The layer spacing, mean nearest-neighbour distance and interlayer binding energy of sheets that contain indium

This table gives calculated values of the layer spacing, mean nearest-neighbour distance and interlayer binding energy for 6 sheets that contain indium. The calculations were carried out with PET-MAD-S 1.6+D3(BJ) in UPET.

```
crystal                        form  layer spacing (Å)  mean nearest-neighbour distance (Å)  binding energy of the two layers (J/m²)
InTe     parallel, Te over a hollow              8.814                                 2.81                                     0.29
GaInTe2     turned 180°, Te over Ga              8.697                                 2.68                                     0.27
InSe        turned 180°, Se over In              8.473                                 2.64                                     0.29
GaInSe2        parallel, Se over Ga              8.206                                 2.56                                     0.29
GaInSeS      turned 180°, S over Se              8.738                                 2.49                                     0.16
GaInS2    parallel, S over a hollow              7.931                                 2.43                                     0.30
```

As a rule, though not without exceptions, the crystals whose mean nearest-neighbour distance is larger are also those whose layer spacing is larger. The comparison of InSe with GaInSeS runs against this pattern. Although InSe has a larger mean nearest-neighbour distance (2.64 Å versus 2.49 Å), its layer spacing of 8.473 Å is smaller than that of GaInSeS (8.738 Å). Of all the entries, GaInS2 shows the smallest mean nearest-neighbour distance and InTe the largest, with values of 2.43 Å and 2.81 Å respectively.